Elastic constant C11, mean nearest-neighbour distance and elastic constant C12 for crystals of space group R3m: calculated values

For 11 crystals of space group R3m, the elastic constant C11, mean nearest-neighbour distance and elastic constant C12 were calculated with PET-OMat-S+D3(BJ), using UPET, and are collected in the following table.

| crystal | C11 (GPa) | mean nearest-neighbour distance (Å) | C12 (GPa) |
|---|---|---|---|
| Ga2TeS | 81 | 2.48 | 21.60 |
| NaAgCl2 | 33 | 2.60 | 29.74 |
| ZnGeN2 | 276 | 1.88 | 99.13 |
| YSc4Al2N7 | 391 | 2.19 | 124.91 |
| MgZnSe2 | 87 | 2.48 | 40.42 |
| AlIn3Sb3As | 82 | 2.64 | 32.44 |
| YScIn2N4 | 329 | 2.32 | 105.11 |
| Ga7Sb3As4 | 104 | 2.51 | 35.75 |
| KLaBrN | 83 | 2.77 | 40.81 |
| ZrHfNi2Sn2 | 238 | 2.61 | 80.34 |
| Mg2PBr | 68 | 2.48 | 43.19 |

Where the elastic constant C12 is higher, the elastic constant C11 is mostly higher too. An exception is seen with Mg2PBr and Ga7Sb3As4: Mg2PBr has the higher elastic constant C12 (43.19 GPa against 35.75 GPa), yet its elastic constant C11 (68 GPa) is lower than that of Ga7Sb3As4 (104 GPa). The 4 crystals that contain nitrogen have a mean elastic constant C12 of 92.49 GPa, and the others one of 40.50 GPa. Of all crystals listed, YSc4Al2N7 has the highest elastic constant C12, at 124.91 GPa, and Ga2TeS the lowest, at 21.60 GPa.